**Crystals of space group F-43m that contain lead: band gap, density and lattice parameter a**

The calculations used PBE as implemented in SIESTA. They were carried out for 8 crystals of space group F-43m that contain lead. The table gives the resulting band gap, density and lattice parameter a. Mean atomic masses come from the formulas alone. No calculation was needed for them.

| crystal | band gap (eV) | density (g/cm³) | a (Å) | mean atomic mass (u) |
|---|---|---|---|---|
| BaZrSnPbO6 | 2.951 | 7.3 | 8.384 | 65.0 |
| SrZrHfPbO6 | 2.944 | 7.6 | 8.338 | 66.1 |
| BaSrZrPbO6 | 1.826 | 6.6 | 8.532 | 61.9 |
| BaNbCrPbO6 | 0.888 | 7.4 | 8.054 | 58.5 |
| SrNbCrPbO6 | 0.773 | 7.0 | 7.971 | 53.6 |
| MgFePbH6 | 0.760 | 5.6 | 7.030 | 32.6 |
| CaNbCrPbO6 | 0.696 | 6.5 | 7.923 | 48.8 |
| MnCoNiPb | 0.000 | 10.6 | 6.198 | 94.9 |

Sorted by lattice parameter a, the table starts with MnCoNiPb at 6.198 Å. It ends with BaSrZrPbO6 at 8.532 Å. Where the lattice parameter a is larger, the band gap is mostly larger too. BaSrZrPbO6 does not fit this pattern when set beside BaZrSnPbO6. Its lattice parameter a is larger, 8.532 Å against 8.384 Å. Its band gap is smaller, 1.826 eV against 2.951 eV.